For 11 crystals that contain aluminium, we calculated the mean nearest-neighbour distance, minimum direct gap and minimum optical phonon frequency with r2SCAN in the unnamed code, and the results are gathered in the table below.

```
crystal,structure,mean nearest-neighbour distance (Å),minimum direct gap (eV),min. optical phonon at Γ (cm⁻¹)
AlGaCu2S4,I-42m,2.28,1.31,91.8
Al2S3,Cc,2.22,3.56,87.6
AlGaInN3,Cm,1.94,1.68,139.8
Sc2AlIn2N5,R-3m,2.22,2.36,96.3
AlInO3,P6_3/mmc,1.94,3.35,96.5
Al2CuAsS2,I-4m2,2.33,1.31,80.6
Al2GaSb3,Imm2,2.66,1.38,64.7
AlGa4N5,I-4m2,1.93,2.58,133.8
AlGa3Sb2As2,Cm,2.51,0.58,53.5
AlGa3As2P2,Cm,2.39,1.67,70.8
Al4SbAs3,Amm2,2.49,1.18,62.0
```

The largest mean nearest-neighbour distance in the table belongs to Al2GaSb3 (2.66 Å). The smallest mean nearest-neighbour distance belongs to AlGa4N5 (1.93 Å). There is a general tendency for the mean nearest-neighbour distance to be smaller in crystals whose minimum optical phonon frequency is higher. Compare AlGaCu2S4 with Al2S3. Although the minimum optical phonon frequency of AlGaCu2S4 (91.8 cm⁻¹) is higher than that of Al2S3 (87.6 cm⁻¹), the mean nearest-neighbour distance of AlGaCu2S4 (2.28 Å) is larger than that of Al2S3 (2.22 Å). Whether every one of these crystals can be made is not something these calculations can answer. Some exist only as calculated structures.